### Calculated outward shift of the neighbours, defect formation energy and maximum shift of a host atom of point defects in crystals that contain aluminium

This page gives calculated outward shift of the neighbours, defect formation energy and maximum shift of a host atom for 10 point defects in crystals that contain aluminium. The calculations were done in GPAW at the r2SCAN level.

| crystal | crystal structure | defect | mean outward shift of neighbours (Å) | defect formation energy (eV) | max. shift of a host atom (Å) |
|---|---|---|---|---|---|
| AlGa2In2As5 | Cm | As vacancy (next to 3 Ga and 1 In), cell of 29 atoms | -0.2 | 3.296 | 1.0 |
| Al5InAs6 | Cm | As vacancy (site 6 of 6), cell of 23 atoms | -0.1 | 4.259 | 0.7 |
| Al2GaAs3 | P3m1 | As vacancy (next to 4 Al), cell of 23 atoms | -0.2 | 4.366 | 0.4 |
| Al4As3P | Pmm2 | As-on-Al antisite (next to 2 As and 2 P), cell of 32 atoms | 0.1 | 2.838 | 0.2 |
| GaAlAs2 | R3m | As-on-Ga antisite (site 2 of 2), cell of 32 atoms | 0.1 | 2.412 | 0.2 |
| Al2Ru | I4/mmm | Al vacancy, cell of 26 atoms | 0.0 | 2.811 | 0.2 |
| AlGa7As8 | Pm | As-on-Ga antisite (site 5 of 5), cell of 32 atoms | 0.1 | 2.360 | 0.2 |
| NaAlSi | P4/nmm | Na vacancy, cell of 23 atoms | -0.1 | 1.172 | 0.1 |
| AlGa2As3 | Cmc2_1 | Al-on-As antisite (next to 1 Al and 3 Ga), cell of 24 atoms | 0.1 | 3.017 | 0.1 |
| AlGaCu | half-Heusler | Cu vacancy, cell of 23 atoms | -0.1 | 1.296 | 0.1 |

The highest defect formation energy in the table belongs to the As vacancy in Al2GaAs3 (4.366 eV), the lowest defect formation energy to the Na vacancy in NaAlSi (1.172 eV). There is a rough trend that the maximum shift of a host atom is larger where the defect formation energy is higher. The Al-on-As antisite in AlGa2As3 and the As-on-Ga antisite in AlGa7As8 do not follow this. The defect formation energy of the Al-on-As antisite in AlGa2As3 is higher (3.017 eV versus 2.360 eV), but its maximum shift of a host atom of 0.1 Å is smaller than the 0.2 Å of the As-on-Ga antisite in AlGa7As8. Likewise, the As vacancy in Al2GaAs3 has the higher defect formation energy when set against the As vacancy in AlGa2In2As5 (4.366 eV and 3.296 eV), yet its maximum shift of a host atom is smaller, with 0.4 Å for the As vacancy in Al2GaAs3 and 1.0 Å for the As vacancy in AlGa2In2As5.

For the defect energies, atoms are exchanged with the pure elements, and the defects carry no charge.